A survey of band gap and electron affinity in films that contain magnesium

Calculations with r2SCAN in VASP supplied the band gap and electron affinity for the 9 films that contain magnesium listed here. All structures entered the calculations already relaxed, the relaxation having been done with PBEsol.

| crystal | crystal structure | film | band gap (eV) | electron affinity (eV) |
|---|---|---|---|---|
| CaMgO4(001) | P2_1/c | 10.3 Å | 3.68 | 1.119 |
| La2MgHfO6(11-20) | – | 11 Å, O at the surface | 4.32 | 1.736 |
| MgS(10-10) | P6_3mc | 3.5 Å | 4.15 | 2.237 |
| Mg2Si(111) | antifluorite | 18.3 Å | 0.65 | 2.682 |
| Mg5SeS4(11-20) | R3m | 8.1 Å | 3.68 | 2.891 |
| Mg5Zn5Te4Se6(11-20) | – | 10 Å, Te at the surface | 2.81 | 3.203 |
| MgCdSe2(110) | I-42d | 17.0 Å | 2.36 | 3.974 |
| MgCd3S4(010) | P2_1/m | 3.8 Å | 1.60 | 4.056 |
| MgHgTeSe(11-20) | R3m | 8.9 Å | 1.61 | 4.109 |

Crystals with a larger electron affinity tend, on the whole, to have a smaller band gap. The tendency does not hold everywhere. For MgCdSe2(110), the electron affinity is 3.974 eV, above the 2.682 eV of Mg2Si(111), but the band gap of MgCdSe2(110), 2.36 eV, is larger than that of Mg2Si(111), 0.65 eV. The spread in electron affinity is bounded by CaMgO4(001), at 1.119 eV, and MgHgTeSe(11-20), at 4.109 eV. Separating out the 4 crystals that contain selenium gives an average electron affinity of 3.544 eV for this group and 2.366 eV for all others.